Sulfur vacancies in crystals that contain sulfur: gap between filled and empty levels, maximum shift of a host atom and outward shift of the neighbours

Here we give calculated gap between filled and empty levels, maximum shift of a host atom and outward shift of the neighbours for 9 sulfur vacancies in crystals that contain sulfur. All values come from PBEsol runs in the unnamed plane-wave code.

```
crystal,crystal structure,defect,gap between filled and empty levels (eV),max. shift of a host atom (Å),mean outward shift of neighbours (Å)
Ga3In2P3S3,Pmm2,"S vacancy (2-fold site), cell of 32 atoms",0.8,0.42,-0.36
Zn3Hg2S5,R3m,"S vacancy (site 3 of 5), cell of 29 atoms",0.6,0.68,-0.19
Al2S3,R-3c,"S vacancy, cell of 39 atoms",1.9,0.58,-0.18
HfWTe3S,–,"S vacancy, sheet, cell of 35 atoms",0.0,0.18,-0.08
Sn2Pb5Se3S4,Imm2,"S vacancy (site 4 of 4), cell of 27 atoms",0.0,0.11,-0.07
Cd2SnS3,P-3m1,"S vacancy (next to 3 Cd and 3 Sn), cell of 23 atoms",0.0,0.21,-0.05
Pb4Se3S,Pmmm,"S vacancy, cell of 31 atoms",0.0,0.04,-0.03
WMoS4,–,"S vacancy (next to 1 Mo and 2 W), sheet, cell of 35 atoms",1.2,0.08,-0.02
W2MoS6,–,"S vacancy (next to 2 Mo and 1 W), sheet, cell of 26 atoms",1.0,0.07,-0.02
```

The 3 crystals that contain tungsten have a mean outward shift of the neighbours of -0.04 Å, the others -0.15 Å. Across the table, outward shift of the neighbours and maximum shift of a host atom mostly move in opposite directions, a larger outward shift of the neighbours usually meaning a smaller maximum shift of a host atom. Compare the S vacancy in WMoS4 and the S vacancy in Pb4Se3S: the S vacancy in WMoS4 has the larger outward shift of the neighbours, -0.02 Å against -0.03 Å, yet its maximum shift of a host atom of 0.08 Å is larger than the 0.04 Å found for the S vacancy in Pb4Se3S.